# Calculated maximum zone-centre phonon frequency without LO shift, Young's modulus and Poisson's ratio: crystals that contain selenium

Here we have 12 crystals that contain selenium, and for each one the table lists the maximum zone-centre phonon frequency without LO shift, Young's modulus and Poisson's ratio, all calculated with MACE-MPA-0+D3(BJ) in MACE 0.3.16.

```
crystal     structure  max. phonon at Γ, no LO shift (cm⁻¹)  Young's modulus (GPa)  Poisson's ratio
W2Mo2SeS7          Pm                                   461                    104            0.237
WMo2Se6            Cm                                   329                     89            0.251
Sr3SeO2         P-3m1                                   361                     86            0.273
Mo4Te2SeS5         Cm                                   421                     75            0.274
Sn5Se2S8        P-3m1                                   344                     57            0.246
AlGaSeS          P3m1                                   422                     55            0.228
SnSeS            P3m1                                   305                     49            0.249
MgZnCdSe3        P3m1                                   309                     44            0.357
Hg3SeS2            C2                                   319                     35            0.276
Hg3SeS2          P3m1                                   264                     31            0.398
In2TeSe          P3m1                                   204                     29            0.286
K8SeO3          Pm-3m                                   245                     20            0.374
```

On the whole, Young's modulus and maximum zone-centre phonon frequency without LO shift go up together, in the sense that crystals whose Young's modulus is higher mostly have a higher maximum zone-centre phonon frequency without LO shift. One exception is WMo2Se6 against AlGaSeS: WMo2Se6 has the higher Young's modulus (89 GPa against 55 GPa), yet its maximum zone-centre phonon frequency without LO shift is lower, 329 cm⁻¹ against 422 cm⁻¹.

Averaging the Young's modulus over the 3 crystals that contain molybdenum gives 89 GPa. Over the others it gives 45 GPa. Nothing in the table has a Young's modulus above that of W2Mo2SeS7, 104 GPa, or below that of K8SeO3, 20 GPa.